Let us work through a set of 10 crystals that contain phosphorus. Their mean nearest-neighbour distance, bulk modulus and density were calculated with the unnamed code at the PBEsol level and are listed below.

| crystal | structure | mean nearest-neighbour distance (Å) | bulk modulus (GPa) | density (g/cm³) |
|---|---|---|---|---|
| In3AsP2 | I-4m2 | 2.5655 | 63 | 5.1 |
| Zn2Sn2SbP3 | C2 | 2.4329 | 65 | 5.0 |
| GaIn2AsP2 | Cm | 2.4418 | 67 | 5.0 |
| Ga6SbAsP4 | C222 | 2.3969 | 75 | 4.7 |
| Cd2SiSnP4 | I-4 | 2.3616 | 73 | 4.5 |
| Al2AsP | P-6m2 | 2.5529 | 100 | 3.9 |
| B4AsP3 | R3m | 1.9634 | 162 | 3.6 |
| B4PN3 | P3m1 | 1.6062 | 253 | 3.4 |
| AlP | NiAs type | 2.5139 | 111 | 3.0 |
| Al6SbAsP4 | C222 | 2.4095 | 77 | 3.0 |

Among the crystals, 3 contain aluminium. Their density averages 3.3 g/cm³, and that of the other crystals averages 4.5 g/cm³. In most rows, the density is lower when the bulk modulus is higher. This is a tendency rather than a strict rule. Compare B4AsP3 and Al6SbAsP4. B4AsP3 has the higher bulk modulus, 162 GPa against 77 GPa. But its density, 3.6 g/cm³, is higher than the 3.0 g/cm³ of Al6SbAsP4.